## Crystals that contain aluminium and their density, mean nearest-neighbour distance, density of states near the Fermi level and band gap

In this section I turn to 8 crystals that contain aluminium. Their density, mean nearest-neighbour distance, density of states near the Fermi level and band gap, as listed below, come from calculations with PBEsol+U that I carried out in VASP.

```
crystal,density (g/cm³),mean nearest-neighbour distance (Å),DOS within 0.2 eV of the Fermi level (states/eV per atom),band gap (eV)
ScAl (CsCl type),3.19,2.8976,0.41,0.0
TiAl (CsCl type),3.95,2.7334,1.16,0.0
VAlSe3 (R32),5.11,2.5341,0.06,0.0
MnAl (CsCl type),5.50,2.5236,1.02,0.0
La2AlRuO6 (Fm-3m),7.35,2.0412,0.43,0.0
TiAlBi2O6 (P4/mmm),8.53,2.0688,0.27,0.0
AlRuBi2O6 (P4/mmm),9.40,2.0500,0.37,0.0
AlIrBi2O6 (P4/mmm),10.55,2.0634,0.27,0.0
```

The largest mean nearest-neighbour distance in the table belongs to ScAl and the smallest to La2AlRuO6. On the whole, crystals with a higher density have a smaller mean nearest-neighbour distance, although there are exceptions. A counterexample: AlIrBi2O6 (density 10.55 g/cm³, mean nearest-neighbour distance 2.0634 Å) and La2AlRuO6 (density 7.35 g/cm³, mean nearest-neighbour distance 2.0412 Å). The density of AlIrBi2O6 is higher, yet its mean nearest-neighbour distance is larger.